Density and volume per atom across crystals of three elements

This table gives density and volume per atom for 16 crystals of three elements. Calculations done in VASP at the PBE+D3(BJ) level. Mean atomic mass is not a calculated result. It follows from the formula.

| crystal | structure | density (g/cm³) | volume per atom (Å³) | mean atomic mass (u) |
|---|---|---|---|---|
| ScB7N8 | P-6m2 | 2.44 | 9.9 | 14.54 |
| AlP2N3 | P-6m2 | 3.11 | 11.6 | 21.83 |
| AlGa2N3 | P-6m2 | 3.79 | 15.2 | 34.74 |
| MgSnO2 | I4mm | 4.27 | 17.0 | 43.75 |
| Mo2SeS3 | P2_1/m | 5.67 | 17.9 | 61.18 |
| TaBiC2 | P6_3mc | 9.43 | 18.2 | 103.49 |
| MoTeS | P6_3mc | 6.98 | 20.3 | 85.20 |
| ZnGa2S4 | I-4 | 3.86 | 20.5 | 47.58 |
| TiSnS4 | Cm | 3.95 | 20.7 | 49.14 |
| TaSbS4 | P3m1 | 5.72 | 20.8 | 71.83 |
| MoTeSe | R3m | 7.70 | 21.8 | 100.84 |
| Mg2CdPb | F-43m | 6.39 | 23.9 | 92.05 |
| In2SeS | P2/m | 5.76 | 24.5 | 85.17 |
| Ga2SbAs | R3m | 5.40 | 25.8 | 84.03 |
| CuAsBr4 | C2/m | 4.88 | 26.0 | 76.35 |
| Bi6TeSe5 | P3m1 | 8.24 | 29.8 | 148.03 |

Largest value of density is for TaBiC2 (9.43 g/cm³). Smallest is for ScB7N8 (2.44 g/cm³). Density and mean atomic mass tend to rise together here. There are exceptions. Mo2SeS3 and CuAsBr4 go against this. Density: 5.67 g/cm³ for Mo2SeS3, 4.88 g/cm³ for CuAsBr4. Mean atomic mass: 61.18 u for Mo2SeS3, 76.35 u for CuAsBr4. So Mo2SeS3 has the higher density but the lower mean atomic mass. Why is CuAsBr4 less dense than Mo2SeS3, with heavier atoms? The volume per atom is 26.0 Å³ for CuAsBr4 and 17.9 Å³ for Mo2SeS3. Density is mean atomic mass divided by volume per atom. The extra volume outweighs the extra mass. Average density: 3.11 g/cm³ over the 3 crystals that contain nitrogen, 6.02 g/cm³ over all others.